The table below lists the ionisation energy, band gap and electron affinity of 9 films that contain arsenic, calculated with PBE+D3(BJ) in VASP. Structural relaxation had been carried out beforehand with r2SCAN, and the resulting structures were used without further change.

| crystal | crystal structure | film | ionisation energy (eV) | band gap (eV) | electron affinity (eV) |
|---|---|---|---|---|---|
| AlGa2Sb2As(100) | Imm2 | 8.6 Å | 4.642 | 0.507 | 4.135 |
| GaInAs2(11-20) | R3m | 10.4 Å | 4.870 | 0.804 | 4.067 |
| Al5SbAs3P(11-20) | R3m | 8.1 Å | 5.154 | 0.979 | 4.175 |
| Al4Sb3As(11-20) | R3m | 8.5 Å | 4.965 | 0.868 | 4.097 |
| Al5AsP4(100) | Imm2 | 3.9 Å | 5.960 | 2.253 | 3.707 |
| AlGaIn4As6(010) | Cm | 18.9 Å | 4.798 | 0.515 | 4.283 |
| Ga2BAs3(11-20) | P3m1 | 3.9 Å | 5.416 | 1.664 | 3.751 |
| AlGaInAs3(11-20) | P3m1 | 4.1 Å | 5.345 | 1.756 | 3.589 |
| GaAs(11-20) | wurtzite | 8.1 Å | 5.177 | 1.446 | 3.731 |

The band gap ranges from 0.507 eV for AlGa2Sb2As(100) to 2.253 eV for Al5AsP4(100). On the whole, the band gap is larger where the ionisation energy is higher. The tendency does not hold for Ga2BAs3(11-20) and AlGaInAs3(11-20). The ionisation energy is 5.416 eV for Ga2BAs3(11-20) and 5.345 eV for AlGaInAs3(11-20), but the band gap of Ga2BAs3(11-20), 1.664 eV, is smaller than the 1.756 eV of AlGaInAs3(11-20). Among the 3 crystals that contain antimony, the band gap averages 0.785 eV, whereas the remaining crystals average 1.406 eV.